**Crystals of space group P3m1 that contain sulfur: calculated bulk modulus and lattice parameter a**

Here I report calculated bulk modulus and lattice parameter a for 13 crystals of space group P3m1 that contain sulfur. All values come from r2SCAN calculations carried out in the unnamed plane-wave code. These calculations do not show whether all of these crystals can be made, and some of them exist only on paper.

| crystal | bulk modulus (GPa) | a (Å) |
|---|---|---|
| Zn3TeS2 | 64.9 | 3.9868 |
| Mg2Zn2SeS3 | 65.0 | 3.9508 |
| Zn2Hg2SeS3 | 62.3 | 4.0052 |
| Zn4SeS3 | 74.4 | 3.8571 |
| CdHg2S3 | 59.2 | 4.1832 |
| MgZnS2 | 67.6 | 3.9100 |
| Zn2Cd2SeS3 | 63.2 | 4.0021 |
| Cd4SeS3 | 57.8 | 4.2024 |
| MgCd3Se2S2 | 55.0 | 4.2098 |
| MgZn2S3 | 71.1 | 3.8704 |
| ScAgS2 | 74.2 | 3.7793 |
| AlAgS2 | 84.8 | 3.5167 |
| Hg4SeS3 | 55.8 | 4.2349 |

As a rule, though not without exceptions, the crystals with a larger lattice parameter a are those whose bulk modulus is lower. An exception is found for Zn4SeS3 and ScAgS2: the lattice parameter a of Zn4SeS3 is larger (3.8571 Å against 3.7793 Å), yet its bulk modulus is higher (74.4 GPa against 74.2 GPa). I find the highest bulk modulus for AlAgS2 and the lowest for MgCd3Se2S2, at 84.8 GPa and 55.0 GPa respectively. Down the group, the bulk modulus drops at each step: Zn4SeS3 74.4 GPa, Cd4SeS3 57.8 GPa, Hg4SeS3 55.8 GPa.